### Table of maximum gap near the Fermi level and maximum shift of a host atom: point defects in crystals that contain oxygen

The table collects calculated maximum gap near the Fermi level and maximum shift of a host atom for 10 point defects in crystals that contain oxygen. The method was PBE, and the program SIESTA.

```
crystal,crystal structure,defect,max. gap near the Fermi level (eV),max. shift of a host atom (Å)
P2O5,Fdd2,"O vacancy (site 3 of 3), cell of 41 atoms",3.9,0.449
MgO,wurtzite,"Mg vacancy, cell of 35 atoms",3.0,0.329
HfO2,P2_1/c,"Hf vacancy, cell of 23 atoms",3.6,0.326
WO3,P-42_1m,"Li interstitial, cell of 33 atoms",0.7,0.216
ZrO2,P4_2/nmc,"Zr interstitial, cell of 25 atoms",2.0,0.204
PbSb2O6,P-31m,"Pb-on-Sb antisite, cell of 27 atoms",1.5,0.161
WMoO6,P2_1,"Mo-on-W antisite (site 2 of 2), cell of 32 atoms",1.5,0.051
MgZn3O4,P-43m,"Mg-on-Zn antisite, cell of 32 atoms",1.5,0.018
Mg2ZnO3,P-3m1,"O vacancy (next to 6 Mg), cell of 23 atoms",1.0,0.013
MgZnO2,P3m1,"O vacancy (next to 4 Mg), cell of 31 atoms",0.6,0.009
```

There is a tendency for maximum shift of a host atom and maximum gap near the Fermi level to go together: a larger maximum shift of a host atom generally comes with a larger maximum gap near the Fermi level. Not every pair fits, however. For the Li interstitial in WO3 and the Mo-on-W antisite in WMoO6 the maximum shift of a host atom is 0.216 Å and 0.051 Å, and the maximum gap near the Fermi level is 0.7 eV and 1.5 eV, so the larger maximum shift of a host atom here goes with the smaller maximum gap near the Fermi level. The largest maximum shift of a host atom in the table belongs to the O vacancy in P2O5, at 0.449 Å, and the smallest to the O vacancy in MgZnO2, at 0.009 Å. If we separate the 3 crystals that contain zinc from the rest, we find a mean maximum shift of a host atom of 0.013 Å for them and of 0.248 Å for the others.